The table lists defect formation energy and density of states near the Fermi level for 7 point defects in crystals that contain selenium, calculated with PBE+D3(BJ) in GPAW.

| crystal | crystal structure | defect | defect formation energy (eV) | DOS within 0.4 eV of the Fermi level (states/eV per atom) |
|---|---|---|---|---|
| Sn4TeSe3S4 | P3m1 | Se vacancy (site 2 of 3), cell of 35 atoms | 1.35 | 0.174 |
| TiPt3Se7S | Pm | Se vacancy (site 1 of 7), cell of 23 atoms | 1.83 | 0.302 |
| PtSe2 | CdI2 type | Pt interstitial, −1.5% biaxial strain in the (0001) plane, cell of 28 atoms | 2.25 | 0.374 |
| Nb2W2Se5S3 | P3m1 | Nb vacancy (next to 6 Se), cell of 35 atoms | 4.44 | 0.345 |
| NbSeS | P-6m2 | Nb vacancy (next to 6 Se), cell of 23 atoms | 4.34 | 0.578 |
| TiPt2Se6 | P-3m1 | Se vacancy (site 1 of 3), cell of 35 atoms | 2.01 | 0.343 |
| NbW2MoSe8 | Pmm2 | W vacancy (site 2 of 2), cell of 23 atoms | 4.80 | 0.636 |

Of all entries, the W vacancy in NbW2MoSe8 has the highest density of states near the Fermi level, at 0.636 states/eV per atom, and the Se vacancy in Sn4TeSe3S4 the lowest, at 0.174 states/eV per atom. Where the density of states near the Fermi level is higher, the defect formation energy is usually higher too. An exception: the Pt interstitial in PtSe2 has the higher density of states near the Fermi level (0.374 states/eV per atom against 0.345 states/eV per atom for the Nb vacancy in Nb2W2Se5S3) but a lower defect formation energy (2.25 eV against 4.44 eV). For the 3 entries that contain niobium, the mean density of states near the Fermi level comes to 0.520 states/eV per atom, compared with 0.298 states/eV per atom for the rest.